Longitudinal speed of sound and lattice parameter a in crystals of space group Pn-3m

The longitudinal speed of sound and lattice parameter a of 7 crystals of space group Pn-3m were calculated with MACE-MPA-0 in MACE 0.3.16 and are tabulated below. Mean atomic masses derive from the formulas, not from the calculations.

```json
[
  {"crystal": "Hg3P2", "longitudinal speed of sound (km/s)": 2.753, "a (Å)": 6.35, "mean atomic mass (u)": 132.74},
  {"crystal": "AlGa3Au2", "longitudinal speed of sound (km/s)": 3.396, "a (Å)": 6.16, "mean atomic mass (u)": 105.02},
  {"crystal": "Al3GaPt2", "longitudinal speed of sound (km/s)": 4.219, "a (Å)": 5.95, "mean atomic mass (u)": 90.14},
  {"crystal": "Ni2Si3Ge", "longitudinal speed of sound (km/s)": 6.075, "a (Å)": 5.53, "mean atomic mass (u)": 45.71},
  {"crystal": "Zr2HO3", "longitudinal speed of sound (km/s)": 7.354, "a (Å)": 5.10, "mean atomic mass (u)": 38.58},
  {"crystal": "Ag2O", "longitudinal speed of sound (km/s)": 3.098, "a (Å)": 4.83, "mean atomic mass (u)": 77.25},
  {"crystal": "Cu2O", "longitudinal speed of sound (km/s)": 4.589, "a (Å)": 4.29, "mean atomic mass (u)": 47.70}
]
```

A higher mean atomic mass tends to go with a lower longitudinal speed of sound. The tendency does not hold for AlGa3Au2 and Ag2O: the mean atomic mass of AlGa3Au2 is higher (105.02 u against 77.25 u), while its longitudinal speed of sound is higher (3.396 km/s against 3.098 km/s). Hg3P2 has the lowest longitudinal speed of sound (2.753 km/s), and Zr2HO3 the highest (7.354 km/s).